For 12 crystals that contain tantalum, I computed the maximum zone-centre phonon frequency without LO shift, minimum optical phonon frequency, mean nearest-neighbour distance and density of states near the Fermi level with VASP at the LDA level, and the results are collected in the following table.

| crystal | structure | max. phonon at Γ, no LO shift (cm⁻¹) | min. optical phonon at Γ (cm⁻¹) | mean nearest-neighbour distance (Å) | DOS within 0.2 eV of the Fermi level (states/eV per atom) |
|---|---|---|---|---|---|
| TaMoC2 | P-6m2 | 733.5 | 164 | 2.1910 | 0.491 |
| TaNbN2 | P4/mmm | 501.9 | -248 | 2.1756 | 0.466 |
| Ta2Si | I4/mcm | 440.4 | 109 | 2.5756 | 0.550 |
| ZrTaAl2 | P4/mmm | 317.0 | 104 | 2.8525 | 0.542 |
| TaPbO3 | cubic perovskite | 598.9 | 49 | 2.1710 | 0.404 |
| Ta3W | Fm-3m | 186.6 | 152 | 2.7902 | 0.986 |
| Ta2WN3 | R32 | 585.0 | 178 | 2.1930 | 0.344 |
| ZrTaN2 | P-6m2 | 677.5 | 149 | 2.2019 | 0.353 |
| TaNb2C3 | Immm | 650.5 | 141 | 2.2077 | 0.326 |
| TaV2W3 | Cmmm | 273.4 | 63 | 2.6064 | 0.763 |
| TaNb3 | Fm-3m | 214.4 | 148 | 2.8151 | 1.401 |
| Ta2Al3Co | R-3m | 557.5 | 103 | 2.5605 | 0.766 |

A higher maximum zone-centre phonon frequency without LO shift usually goes with a lower density of states near the Fermi level in this table. The tendency does not hold for TaMoC2 and Ta2WN3. The maximum zone-centre phonon frequency without LO shift is 733.5 cm⁻¹ for TaMoC2 and 585.0 cm⁻¹ for Ta2WN3, so it is higher for TaMoC2, whereas the density of states near the Fermi level of TaMoC2 (0.491 states/eV per atom) is higher than that of Ta2WN3 (0.344 states/eV per atom).

Where the table gives a phonon frequency with a minus sign, the frequency is in fact imaginary. Such a mode means that the crystal is not stable in the form I computed.